### Computed values of Poisson's ratio, Debye temperature, minimum optical phonon frequency and bulk modulus for crystals of space group I4mm

For 9 crystals of space group I4mm, the table gives the Poisson's ratio, Debye temperature, minimum optical phonon frequency and bulk modulus as calculated with PBEsol in the unnamed plane-wave code.

```
crystal,Poisson's ratio,elastic Debye temperature (K),min. optical phonon at Γ (cm⁻¹),bulk modulus (GPa)
TiTaNbC3,0.2104,734,166.31,312
TaNbVC3,0.2230,717,156.74,319
HfNbVN3,0.3336,516,100.86,294
BaTa2Al2Pb3O12,0.2510,495,41.86,184
Ti3TaGe2,0.3192,372,105.93,157
SrMg2InGe,0.2109,304,85.69,44
BaAl2AuGe,0.2609,284,83.17,71
ZrTaCu,0.3952,229,107.63,149
Al4Bi3Sb,0.2593,171,46.20,28
```

The Debye temperature ranges from 171 K for Al4Bi3Sb to 734 K for TiTaNbC3. On the whole, a higher Debye temperature goes with a higher bulk modulus. SrMg2InGe and ZrTaCu depart from this pattern. The Debye temperature is higher for SrMg2InGe (304 K) than for ZrTaCu (229 K), yet the bulk modulus of SrMg2InGe, at 44 GPa, is lower than the 149 GPa found for ZrTaCu. The mean Debye temperature is 656 K for the 3 crystals that contain niobium and 309 K for the others.